For 14 crystals of the Cu3Au type, density of states near the Fermi level and lattice parameter a were computed with VASP at the optB88-vdW level and are collected below.

```
crystal  DOS within 0.2 eV of the Fermi level (states/eV per atom)  a (Å)
Ni3Ge                                                         0.61  3.575
FeCo3                                                         1.11  3.527
AlPt3                                                         0.72  3.927
YAl3                                                          0.33  4.267
Co3W                                                          0.70  3.589
Al3Cu                                                         0.35  3.933
TiNi3                                                         0.62  3.600
FeCu3                                                         1.49  3.641
AgAu3                                                         0.28  4.147
LuGa3                                                         0.37  4.212
YGa3                                                          0.42  4.277
ZrAl3                                                         0.46  4.105
HfIr3                                                         0.72  3.971
YIn3                                                          0.46  4.642
```

We find the lowest density of states near the Fermi level for AgAu3, 0.28 states/eV per atom, and the highest for FeCu3, 1.49 states/eV per atom. In general, lattice parameter a falls as density of states near the Fermi level rises in this set. An exception is YIn3, whose density of states near the Fermi level of 0.46 states/eV per atom exceeds that of AgAu3 (0.28 states/eV per atom), yet whose lattice parameter a (4.642 Å) is larger than that of AgAu3 (4.147 Å).